**Sheets that contain oxygen: minimum direct gap, ionisation energy and electron affinity**

Minimum direct gap, ionisation energy and electron affinity of 14 sheets that contain oxygen, from r2SCAN+rVV10 calculations in VASP. The structures used had been relaxed with r2SCAN+D3(BJ).

```
crystal,form,minimum direct gap (eV),ionisation energy (eV),electron affinity (eV)
AlHO2,single layer,4.999,5.940,0.94
Tl2O,3 layers,1.035,4.961,3.95
Bi2S2O,single layer,1.143,5.112,3.97
SbAsO4,2 layers,3.937,6.726,2.80
ZrMo2O8,2 layers,3.730,9.208,5.57
As2O3,3 layers,4.014,6.213,2.20
AgBiCl2O,single layer,1.452,4.982,3.63
ZnCdH4O4,2 layers,2.705,4.273,1.59
Ge3Sb2O9,single layer,4.698,6.661,1.97
SbPO4,2 layers,4.787,6.698,2.09
SnO,2 layers,2.495,4.737,3.53
CdMoTeO6,single layer,3.654,8.313,4.76
LuBiS2O,2 layers,0.750,4.923,4.17
LaIO,single layer,3.937,6.891,2.95
```

Crystals with a larger minimum direct gap mostly have a smaller electron affinity. An exception is ZrMo2O8: its minimum direct gap is larger than that of Tl2O (3.730 eV against 1.035 eV), yet its electron affinity is larger (5.57 eV against 3.95 eV). Minimum direct gap is largest for AlHO2 (4.999 eV) and smallest for LuBiS2O (0.750 eV). Crystals that contain bismuth (3 of them) average 1.115 eV in minimum direct gap, against 3.636 eV for the others.